# Table: lattice parameter a and band gap of crystals with the rutile structure that contain oxygen

Below are 8 crystals with the rutile structure that contain oxygen. Their lattice parameter a and band gap come from calculations with OFR2, run in VASP. The mean atomic mass is not a calculated result. It follows directly from the formula of each crystal.

| crystal | mean atomic mass (u) | a (Å) | band gap (eV) |
|---|---|---|---|
| IrO2 | 74.74 | 4.50 | 0.00 |
| Rb2O | 62.31 | 6.39 | 0.19 |
| SnO2 | 50.24 | 4.77 | 1.04 |
| RuO2 | 44.36 | 4.47 | 0.00 |
| GeO2 | 34.88 | 4.42 | 1.65 |
| K2O | 31.40 | 6.02 | 0.65 |
| Na2O | 20.66 | 5.16 | 1.11 |
| Li2O | 9.96 | 4.28 | 3.64 |

The series Li2O 3.64 eV, Na2O 1.11 eV, K2O 0.65 eV, Rb2O 0.19 eV follows one element down its group. Step by step, the band gap falls. Sorting the rows by mean atomic mass reveals a pattern. Crystals whose mean atomic mass is higher tend to have a band gap that is smaller, though not in every case. The tendency does not hold everywhere. Take Rb2O and RuO2. The mean atomic mass of Rb2O is 62.31 u and that of RuO2 is 44.36 u, so Rb2O has the higher mean atomic mass. Even so, the band gap of Rb2O is larger than that of RuO2, 0.19 eV compared with 0.00 eV.